Computed effective electron mass, maximum zone-centre phonon frequency without LO shift and lattice parameter c for crystals of space group P4_2/nmc that contain oxygen

All values in the table were calculated with PBE using VASP 6.6.1. They cover the effective electron mass, maximum zone-centre phonon frequency without LO shift and lattice parameter c of 7 crystals of space group P4_2/nmc that contain oxygen.

```
crystal,electron mass (mₑ),"max. phonon at Γ, no LO shift (cm⁻¹)",c (Å)
Li6CdO4,0.5,640.3,4.7768
TiO2,0.8,633.2,5.3151
HfO2,0.9,658.6,5.2285
Li6HgO4,0.5,634.1,4.8178
Li6ZnO4,0.6,668.1,4.6795
ZrO2,0.8,621.2,5.2803
SnO2,0.1,681.8,5.5192
```

The largest lattice parameter c belongs to SnO2 and the smallest lattice parameter c to Li6ZnO4. Maximum zone-centre phonon frequency without LO shift and lattice parameter c show no consistent trend with respect to each other here. Averaged over the 3 crystals that contain lithium, the lattice parameter c is 4.7580 Å, against 5.3358 Å for the rest.